### Crystals of two elements, calculated density and volume per atom

Below are density and volume per atom of 11 crystals of two elements. We calculated them with the unnamed code at the r2SCAN+SOC level.

```
crystal  structure  density (g/cm³)  volume per atom (Å³)
ThB12        Fm-3m              5.5                   8.4
AlCu        P4/mmm              5.8                  13.0
ReO3     ReO3 type              7.4                  13.1
W18O49        P2/m              7.7                  13.2
TaSi2       P6_222              9.1                  14.4
CuAu        P4/mmm             15.0                  14.4
VGe2        I4/mmm              7.5                  14.5
LiPt8       I4/mmm             19.5                  14.8
TaAl2       P6_222              7.8                  16.6
TaNb5        F-43m              9.6                  18.6
Th2Ge       I4/mcm             10.6                  27.9
```

Where the volume per atom is larger, the density is usually higher too. Compare TaAl2 (volume per atom 16.6 Å³, density 7.8 g/cm³) with CuAu (volume per atom 14.4 Å³, density 15.0 g/cm³). Here the crystal with the larger volume per atom has the lower density. The density of a crystal is its mean atomic mass over its volume per atom. Take the mass in u and the volume in Å³. Then a factor of 1.6605 gives g/cm³. CuAu has a volume per atom of 14.4 Å³ and VGe2 one of 14.5 Å³. Their density values, 15.0 g/cm³ and 7.5 g/cm³, lie well apart. The volume per atom ranges from 8.4 Å³ for ThB12 to 27.9 Å³ for Th2Ge.